For 14 crystals that contain chlorine the table gives band gap and effective hole mass, each value calculated at the PBE level with GPAW. Before any of this, the structures had been relaxed with a different method, PBEsol.

```
crystal	band gap (eV)	hole mass (mₑ)
Li5AgCl6 (P-3m1)	3.329	3.410
LiCl (rock salt)	6.495	1.336
LaYBr3Cl3 (P-6)	3.504	0.931
BaSnPCl (R3m)	1.133	0.862
Au4Br3Cl (Imm2)	1.929	0.770
Au4BrCl3 (Imm2)	1.867	0.753
TlCl (Cmcm)	2.228	0.461
Rb2CaSnBrCl5 (Amm2)	2.533	0.444
CsSnIBrCl (Pmmm)	1.370	0.359
CsSnI2Cl (Pmmm)	1.588	0.339
Cs2CdSnBr5Cl (Amm2)	0.534	0.223
CsNaPb2Cl6 (P4/mmm)	1.929	0.188
Cs2Sn2Br3Cl3 (P4mm)	0.757	0.148
Cs2Ge2Br3Cl3 (P4mm)	0.541	0.066
```

If you run down the column, Li5AgCl6 has the largest effective hole mass at 3.410 mₑ, and Cs2Ge2Br3Cl3 has the smallest at 0.066 mₑ. Looking across the table, a larger effective hole mass tends to come with a larger band gap. An exception is BaSnPCl: its effective hole mass is larger than that of CsNaPb2Cl6 (0.862 mₑ against 0.188 mₑ), yet its band gap is smaller (1.133 eV against 1.929 eV). If you split the table, the 6 crystals that contain caesium come to a mean effective hole mass of 0.221 mₑ, and the rest to 1.121 mₑ.